Zinc-doped crystals: maximum atomic spin moment and distance to the site's neighbours

Calculations with r2SCAN in the unnamed code gave the maximum atomic spin moment and distance to the site's neighbours of the 9 zinc-doped crystals in this table.

| crystal | crystal structure | defect | max. spin moment of an atom (μB) | mean distance to neighbours (Å) |
|---|---|---|---|---|
| Al3Ga2InTe6 | – | Zn-doped, sheet, cell of 36 atoms | 0.11 | 2.603 |
| InSe | – | Zn-doped, sheet, cell of 48 atoms | 0.10 | 2.530 |
| LiO | P6_3/mmc | Zn-doped, cell of 72 atoms | 0.08 | 2.097 |
| Sc2AlGaO6 | R3 | Zn-doped, cell of 40 atoms | 0.12 | 2.075 |
| SiB3 | Imma | Zn-doped, cell of 64 atoms | 0.17 | 2.069 |
| LuAlGa2O6 | R3 | Zn-doped, cell of 40 atoms | 0.11 | 2.054 |
| AlGaO3 | R32 | Zn-doped, cell of 40 atoms | 0.13 | 2.043 |
| YGaO3 | P6_3cm | Zn-doped, cell of 30 atoms | 0.17 | 2.033 |
| HfSiO4 | I4_1/amd | Zn-doped, cell of 48 atoms | 0.32 | 1.821 |

The largest maximum atomic spin moment belongs to Zn-doped HfSiO4, at 0.32 μB, and the smallest maximum atomic spin moment to Zn-doped LiO, at 0.08 μB. Crystals with a larger distance to the site's neighbours mostly have a smaller maximum atomic spin moment. Compare Zn-doped Al3Ga2InTe6 and Zn-doped LiO: Zn-doped Al3Ga2InTe6 has the larger distance to the site's neighbours (2.603 Å, 2.097 Å), but the larger maximum atomic spin moment (0.11 μB, 0.08 μB).